### Minimum optical phonon frequency and mean nearest-neighbour distance of crystals that contain tin

For 10 crystals that contain tin, the minimum optical phonon frequency and mean nearest-neighbour distance given below were calculated with SCAN, using VASP 6.6.1.

\begin{tabular}{lrr}
\hline
crystal & min. optical phonon at Γ (cm⁻¹) & mean nearest-neighbour distance (Å) \\
\hline
HfSnO4 (Cmmm) & 115.5 & 2.07 \\
Mg2Sn (antifluorite) & 190.3 & 2.93 \\
Ba2ZrSnO6 (P4/mmm) & 83.6 & 2.24 \\
BaSnO3 (cubic perovskite) & 143.8 & 2.23 \\
HfSnO3 (P4mm) & -126.5 & 2.08 \\
GeSn2Te2Se (P-3m1) & -78.7 & 3.00 \\
SrSnO3 (cubic perovskite) & 77.5 & 2.20 \\
SiSn (P-6m2) & -32.7 & 2.48 \\
TiNiSn (half-Heusler) & 230.0 & 2.54 \\
SnO2 (rutile) & 127.5 & 2.06 \\
\hline
\end{tabular}

For these crystals, the minimum optical phonon frequency and the mean nearest-neighbour distance appear unrelated. TiNiSn has the highest minimum optical phonon frequency in the table, 230.0 cm⁻¹. The lowest value, −126.5 cm⁻¹, belongs to HfSnO3. A negative entry in the phonon table represents an imaginary frequency, and the structure in this form is therefore not stable.